**A table of volumes per atom for crystals of space group Cmce**

This table gives calculated values of volumes per atom for 6 crystals of space group Cmce. The calculations were done with LDA in the unnamed code. Unlike the other columns, the mean atomic mass is simply worked out from the formula of each crystal.

<table>
<tr><th>crystal</th><th>volume per atom (Å³)</th><th>mean atomic mass (u)</th></tr>
<tr><td>I</td><td>36.98</td><td>126.9</td></tr>
<tr><td>Br</td><td>27.52</td><td>79.9</td></tr>
<tr><td>As</td><td>21.02</td><td>74.9</td></tr>
<tr><td>Ga</td><td>18.40</td><td>69.7</td></tr>
<tr><td>P</td><td>17.37</td><td>31.0</td></tr>
<tr><td>CO2</td><td>12.37</td><td>14.7</td></tr>
</table>

The largest volume per atom in this table is that of I, 36.98 Å³, while the smallest is that of CO2, 12.37 Å³. Without a single exception, the crystals stand in the same order whether we rank them by volume per atom or by mean atomic mass.